For 12 crystals that contain calcium, we collect here the band gap and density as obtained from PBEsol calculations carried out in VASP 6.6.1.

```json
[
  {"crystal": "CaMg14W", "structure": "P-6m2", "band gap (eV)": 0.000, "density (g/cm³)": 2.637},
  {"crystal": "Na2CaZrO4", "structure": "C2/m", "band gap (eV)": 3.612, "density (g/cm³)": 3.895},
  {"crystal": "Ca3VO4", "structure": "Pm-3m", "band gap (eV)": 1.244, "density (g/cm³)": 3.917},
  {"crystal": "Ca2Y2Sb2C", "structure": "P-6m2", "band gap (eV)": 0.000, "density (g/cm³)": 4.309},
  {"crystal": "SrCaO2", "structure": "P-3m1", "band gap (eV)": 3.165, "density (g/cm³)": 4.352},
  {"crystal": "SrCa2Te3", "structure": "Immm", "band gap (eV)": 1.410, "density (g/cm³)": 4.630},
  {"crystal": "CaTaNbO6", "structure": "F-43m", "band gap (eV)": 1.753, "density (g/cm³)": 5.608},
  {"crystal": "CaTi2PbO6", "structure": "Amm2", "band gap (eV)": 2.324, "density (g/cm³)": 6.118},
  {"crystal": "Ca2HfSnO6", "structure": "I4/m", "band gap (eV)": 4.112, "density (g/cm³)": 6.212},
  {"crystal": "SrCa3Hf2Sn2O12", "structure": "P-4", "band gap (eV)": 4.156, "density (g/cm³)": 6.437},
  {"crystal": "CaBiO3", "structure": "P2_1/c", "band gap (eV)": 0.655, "density (g/cm³)": 6.890},
  {"crystal": "CaZn9Co2", "structure": "P6/mmm", "band gap (eV)": 0.000, "density (g/cm³)": 7.077}
]
```

Among these crystals, CaZn9Co2 has the highest density, at 7.077 g/cm³, while CaMg14W has the lowest, at 2.637 g/cm³. Within this table, the density and the band gap show no clear relation to each other. The crystals CaTi2PbO6 and Ca2HfSnO6 have nearly the same density, 6.118 g/cm³ and 6.212 g/cm³, yet their band gaps differ clearly, at 2.324 eV and 4.112 eV. Band gaps calculated with PBEsol are usually smaller than measured ones.